The table below contains 12 point defects in crystals that contain oxygen, together with their maximum gap near the Fermi level and maximum atomic spin moment as calculated in VASP with LAK. The crystal structures had been relaxed with PBEsol before these calculations.

<table>
<tr><th>crystal</th><th>crystal structure</th><th>defect</th><th>max. gap near the Fermi level (eV)</th><th>max. spin moment of an atom (μB)</th></tr>
<tr><td>Sr2AlSbO6</td><td>Fm-3m</td><td>Sb vacancy, cell of 39 atoms</td><td>3.6</td><td>0.49</td></tr>
<tr><td>ZrHfO4</td><td>C2/m</td><td>Zr vacancy, cell of 35 atoms</td><td>3.5</td><td>0.60</td></tr>
<tr><td>La2O3</td><td>P-3m1</td><td>Ce-doped, cell of 30 atoms</td><td>3.5</td><td>0.96</td></tr>
<tr><td>AlGaO3</td><td>R3c</td><td>25% Ge</td><td>3.1</td><td>0.38</td></tr>
<tr><td>LuTaO4</td><td>C2/c</td><td>W-doped, cell of 24 atoms</td><td>2.8</td><td>0.77</td></tr>
<tr><td>Lu2NbVO8</td><td>I-4</td><td>Li interstitial, cell of 25 atoms</td><td>2.8</td><td>0.54</td></tr>
<tr><td>MgZnGeO4</td><td>Imma</td><td>Mg vacancy, cell of 27 atoms</td><td>2.7</td><td>0.37</td></tr>
<tr><td>Si3GeO8</td><td>C2</td><td>Si vacancy (site 2 of 2), cell of 23 atoms</td><td>2.7</td><td>0.87</td></tr>
<tr><td>Al2GaInO6</td><td>R3</td><td>16.7% N</td><td>1.9</td><td>0.58</td></tr>
<tr><td>MgZn4O5</td><td>Imm2</td><td>Zn vacancy (site 2 of 2), cell of 29 atoms</td><td>1.8</td><td>0.30</td></tr>
<tr><td>TiO2</td><td>P4_2/mnm</td><td>Ti vacancy, cell of 23 atoms</td><td>1.8</td><td>0.68</td></tr>
<tr><td>ZnO</td><td>rock salt</td><td>Cu-doped, cell of 32 atoms</td><td>1.2</td><td>0.67</td></tr>
</table>

Of all crystals listed, Ce-doped La2O3 has the largest maximum atomic spin moment (0.96 μB), while the Zn vacancy in MgZn4O5 has the smallest (0.30 μB). Within this table, the maximum atomic spin moment and the maximum gap near the Fermi level appear to be unrelated. Averaged over the 3 crystals that contain zinc, the maximum atomic spin moment is 0.45 μB. For the remaining crystals the mean is 0.65 μB.